The minimum direct gaps of crystals of space group P-4m2 that contain oxygen

This table collects calculated minimum direct gaps for 9 crystals of space group P-4m2 that contain oxygen. The calculations were carried out in FLEUR MaX-R8.1 with revPBE. Prior to the calculations reported here, each structure was relaxed with PBE. Unlike the other columns, the mean atomic mass comes straight from the formula rather than from the calculations.

```
crystal,mean atomic mass (u),minimum direct gap (eV)
LaTaO4,63.98,2.76
YTaO4,55.64,2.88
Zr3HfO8,48.35,4.17
HfGeO4,52.52,1.07
ScTaO4,48.32,2.97
ZrHfO4,55.62,4.35
LuNbO4,55.31,2.02
HfTiO4,48.39,2.45
LaNbO4,49.30,2.11
```

Knowing the minimum direct gap of a crystal in this table does not say much about its mean atomic mass.